Crystals with the rock-salt structure: lattice parameter a and Fermi velocity

All values in the following table come from PW91 calculations in VASP 6.6.1 and give the lattice parameter a and Fermi velocity of 8 crystals with the rock-salt structure.

```
crystal	a (Å)	mean Fermi velocity (×10⁵ m/s)
InBi	6.33	10.597
InSb	6.15	9.571
SnAs	5.81	13.815
InAs	5.75	8.017
InP	5.54	7.051
GaAs	5.40	9.274
NbP	5.10	6.502
NbN	4.46	7.772
```

The Fermi velocity and the lattice parameter a broadly move together here, with a higher Fermi velocity typically paired with a larger lattice parameter a. The tendency does not hold for SnAs and InBi. Although the Fermi velocity of SnAs is higher (13.815 ×10⁵ m/s against 10.597 ×10⁵ m/s), its lattice parameter a is smaller than that of InBi (5.81 Å against 6.33 Å).

The 3 crystals that contain arsenic have a mean Fermi velocity of 10.369 ×10⁵ m/s, while the others average 8.299 ×10⁵ m/s. Looking at the Fermi velocity, the values span from 6.502 ×10⁵ m/s for NbP to 13.815 ×10⁵ m/s for SnAs. The series InP 7.051 ×10⁵ m/s, InAs 8.017 ×10⁵ m/s, InSb 9.571 ×10⁵ m/s, InBi 10.597 ×10⁵ m/s replaces one element by the next heavier one in its group, and the Fermi velocity increases each time.